# Worked example: substitution energy and gap between filled and empty levels of point defects in crystals that contain oxygen

The table below lists the substitution energy and gap between filled and empty levels of 10 point defects in crystals that contain oxygen. All values were calculated with r2SCAN in VASP 6.6.1.

```
crystal    crystal structure                      defect  substitution energy (eV)  gap between filled and empty levels (eV)
Zn2CdO3               Cmc2_1  Ga-doped, cell of 24 atoms                      −0.6                                      0.00
ZrHfTi2O8                 P2  Nb-doped, cell of 24 atoms                       2.0                                      0.00
ZrSO                  P4/nmm  Sc-doped, cell of 24 atoms                       1.2                                      0.00
ScTaSi2O8              I-4m2  In-doped, cell of 36 atoms                       8.5                                      0.00
Mg2ZnO3                 P2/m  Li-doped, cell of 48 atoms                       0.2                                      0.00
CaV2O5                  Pmmn  Fe-doped, cell of 32 atoms                       3.3                                      0.08
ZnAlNO                Pmc2_1  As-doped, cell of 32 atoms                       7.6                                      0.34
Ag3SO4F                P-43m  Na-doped, cell of 36 atoms                      −3.5                                      1.28
ZnGeO3                  Pnma  Cd-doped, cell of 40 atoms                       1.0                                      2.56
LaY2AlO6                  R3  Bi-doped, cell of 30 atoms                       6.7                                      3.57
```

No clear relation between gap between filled and empty levels and substitution energy can be seen in this table. The defects are neutral, and their energies are given for atoms exchanged with the pure elements.